With rMS-RPBEl in VASP, the band gaps were calculated for 11 crystals of space group Cmmm. The table collects the results. The geometries come from an earlier relaxation with r2SCAN. The column for mean atomic mass comes straight from the formula of each crystal, not from the calculations.

<table>
<tr><th>crystal</th><th>band gap (eV)</th><th>mean atomic mass (u)</th></tr>
<tr><td>AlWO4</td><td>0.0</td><td>46</td></tr>
<tr><td>Al3Pd5</td><td>0.0</td><td>77</td></tr>
<tr><td>AlMoO4</td><td>0.0</td><td>31</td></tr>
<tr><td>Al3Ni5</td><td>0.0</td><td>47</td></tr>
<tr><td>Al3Pt5</td><td>0.0</td><td>132</td></tr>
<tr><td>Ta2CuO6</td><td>0.2</td><td>58</td></tr>
<tr><td>SiSn2PbO8</td><td>0.6</td><td>50</td></tr>
<tr><td>Ta2NiO6</td><td>1.2</td><td>57</td></tr>
<tr><td>SiGeSn2O8</td><td>2.0</td><td>39</td></tr>
<tr><td>HfSiSn2O8</td><td>2.7</td><td>48</td></tr>
<tr><td>MgTa2O6</td><td>2.8</td><td>54</td></tr>
</table>

Sorting the entries by mean atomic mass does not put them in any recognisable order of band gap. The 5 crystals that contain aluminium have a mean band gap of 0.0 eV. For the others, the mean is 1.6 eV.